### Density and mean nearest-neighbour distance of crystals that contain zirconium

For 12 crystals that contain zirconium I have computed the density and mean nearest-neighbour distance with mBEEF, using VASP 6.6.1. The results are collected in the table below. The mean atomic mass is derived from the formula of each crystal and not from the calculations.

\begin{tabular}{lrrrr}
\hline
crystal & structure & density (g/cm³) & mean atomic mass (u) & mean nearest-neighbour distance (Å) \\
\hline
ZrSiO4 & F-43m & 2.201 & 31 & 1.67 \\
SrZrO3 & I4/mcm & 5.374 & 45 & 2.20 \\
Sr2ZrPdO6 & Fm-3m & 5.952 & 47 & 2.16 \\
ZrO2 & P4\_2/nmc & 5.970 & 41 & 2.06 \\
Zr3SnO8 & I-42m & 6.272 & 43 & 2.03 \\
Zr2NbSi2 & P4/mbm & 6.296 & 66 & 2.58 \\
Zr2VC3 & P-3m1 & 6.477 & 45 & 2.24 \\
ZrSnO4 & I4\_1/a & 6.579 & 46 & 2.01 \\
ZrC & rock salt & 6.625 & 52 & 2.35 \\
ZrSn3O8 & I-42m & 6.918 & 48 & 2.02 \\
Zr2CN & P4/mmm & 6.964 & 52 & 2.31 \\
ZrN & rock salt & 7.321 & 53 & 2.29 \\
\hline
\end{tabular}

The highest density in the table belongs to ZrN and the lowest to ZrSiO4. Looking down the table, I see that the crystals with a higher density mostly show a higher mean atomic mass too. I note an exception in ZrSn3O8 and Zr2NbSi2. Although ZrSn3O8 has a higher density (6.918 g/cm³) than Zr2NbSi2 (6.296 g/cm³), its mean atomic mass of 48 u is lower than the 66 u found for Zr2NbSi2. One might expect Zr2NbSi2, with its heavier atoms, to be denser than ZrSn3O8. It is not, because each atom in Zr2NbSi2 occupies 17.49 Å³, compared with 11.51 Å³ in ZrSn3O8, and this extra volume more than offsets the extra mass. Zr2VC3 and Sr2ZrPdO6 also run against the tendency: the density is 6.477 g/cm³ for Zr2VC3 and 5.952 g/cm³ for Sr2ZrPdO6, yet the mean atomic mass is 45 u for Zr2VC3 and 47 u for Sr2ZrPdO6, so the mean atomic mass of Zr2VC3 is lower. Although its atoms are heavier, Sr2ZrPdO6 is the less dense of the two because they take up more room, with a volume per atom of 13.08 Å³ against 11.51 Å³ for Zr2VC3. The density hardly distinguishes Zr3SnO8 from Zr2NbSi2, being 6.272 g/cm³ and 6.296 g/cm³ respectively. Their mean atomic mass does: 43 u for Zr3SnO8, 66 u for Zr2NbSi2.